I calculated the band gaps of 6 crystals that contain arsenic with WC in FLEUR, and the table below lists the results. Before these runs, the structures were relaxed with r2SCAN. The mean atomic mass is not a result of the calculations. It follows from the formula. Keep in mind that WC band gaps generally come out below the measured ones.

```
crystal	structure	mean atomic mass (u)	band gap (eV)
Ga3As2P	Imm2	65	0.75
TaNbAsP	Imm2	95	0.00
PtAs	NiAs type	135	0.00
RuAs2	Pnnm	84	0.43
Al3GaSbAs2P	Pm	57	0.40
WSiAs	P4/nmm	96	0.00
```

The mean atomic mass and the band gap tend to move in opposite directions in this table, although a few rows break the pattern. Ga3As2P and Al3GaSbAs2P do not fit the trend: mean atomic mass 65 u against 57 u, yet band gap 0.75 eV against 0.40 eV, so the band gap of Ga3As2P is larger.